For 7 crystals that contain magnesium, band gaps were calculated with Quantum ESPRESSO 7.5 at the rVV10 level, and the results are collected below. Relaxation of the structures had been done with PBEsol before this step. The mean atomic mass is not a calculated result but follows from the formula.

```
crystal             mean atomic mass (u)  band gap (eV)
MgS (wurtzite)                     28.18           3.32
Mg2CdC3N6 (C2/m)                   23.42           2.85
MgS (rock salt)                    28.18           2.78
Mg3ReH7 (P6_3/mmc)                 24.20           2.54
MgSe (wurtzite)                    51.64           2.48
MgC2 (I4/mmm)                      16.11           1.56
Mg2PI (R3m)                        51.62           1.01
```

No clear connection between band gap and mean atomic mass appears in these results. Among these crystals, MgS (wurtzite) has the largest band gap (3.32 eV) and Mg2PI the smallest (1.01 eV).